## Calculated defect formation energy, outward shift of the neighbours and gap between filled and empty levels for point defects in crystals that contain indium

Calculations with LDA in the unnamed code gave the defect formation energy, outward shift of the neighbours and gap between filled and empty levels of 9 point defects in crystals that contain indium shown in the table.

```
crystal          crystal structure                                                                              defect  defect formation energy (eV)  mean outward shift of neighbours (Å)  gap between filled and empty levels (eV)
AlInO3                         R3c                                                        Al vacancy, cell of 39 atoms                        13.123                                  0.16                                     0.000
ScZnInO4                       R3m                                                        Sc vacancy, cell of 27 atoms                        12.790                                  0.17                                     0.000
Sc3Al3GaIn4BN12                 P3                                          In vacancy (site 3 of 4), cell of 23 atoms                         6.657                                  0.01                                     0.100
Sc3InN4                      Pm-3m                                                        In vacancy, cell of 31 atoms                         4.629                                  0.07                                     0.000
Sc2InN3                      P-3m1  N vacancy (next to 6 Sc), +3% biaxial strain in the (0001) plane, cell of 23 atoms                         4.511                                  0.08                                     0.000
GaIn3SbP3                      R3m                                                 Sb-on-Ga antisite, cell of 32 atoms                         1.716                                  0.21                                     0.546
AlGa2InO6                       R3                                   In-on-Ga antisite (site 2 of 2), cell of 40 atoms                         1.181                                  0.11                                     2.862
AlGaInAs3                       Cm                                   In-on-Al antisite (site 2 of 2), cell of 36 atoms                         0.640                                  0.13                                     0.502
In4SeS5                         C2                                                  S-on-Se antisite, cell of 40 atoms                        -0.362                                 -0.07                                     0.232
```

The data show a general tendency for gap between filled and empty levels to fall as defect formation energy rises. The tendency does not hold for the In vacancy in Sc3Al3GaIn4BN12 compared with the N vacancy in Sc2InN3. Although the In vacancy in Sc3Al3GaIn4BN12 has the higher defect formation energy (6.657 eV, against 4.511 eV for the N vacancy in Sc2InN3), its gap between filled and empty levels of 0.100 eV is larger than the 0.000 eV of the N vacancy in Sc2InN3. A further exception is the Sb-on-Ga antisite in GaIn3SbP3, which has the higher defect formation energy (1.716 eV against -0.362 eV for the S-on-Se antisite in In4SeS5), yet its gap between filled and empty levels is larger than that of the S-on-Se antisite in In4SeS5 (0.546 eV against 0.232 eV). Crystals that contain gallium (4 entries) have a mean gap between filled and empty levels of 1.002 eV, the others one of 0.046 eV.

Defect energies are for neutral defects, with atoms exchanged with the pure elements.